For 6 crystals that contain scandium, the table gives the minimum direct gap and density obtained from PBEsol calculations in the unnamed code. Mean atomic masses in the table follow directly from the formulas and are not results of the calculations.

```
crystal,minimum direct gap (eV),density (g/cm³),mean atomic mass (u)
ScF3 (ReO3 type),6.8,2.60,25
Cs2NaScCl6 (Fm-3m),4.0,3.21,55
ScOF (P2_1/c),4.7,3.92,27
CuScO2 (P6_3/mmc),2.3,4.65,35
ScBiO3 (R3c),3.2,7.44,60
ScTlO2 (R-3m),1.1,8.18,70
```

The largest minimum direct gap in the table belongs to ScF3 (6.8 eV), the smallest to ScTlO2 (1.1 eV). The density and the minimum direct gap tend to move in opposite directions: crystals with a higher density mostly show a smaller minimum direct gap. The tendency does not hold for ScOF and Cs2NaScCl6. Of the two, ScOF has the higher density (3.92 g/cm³ against 3.21 g/cm³), while its minimum direct gap is larger: 4.7 eV against 4.0 eV.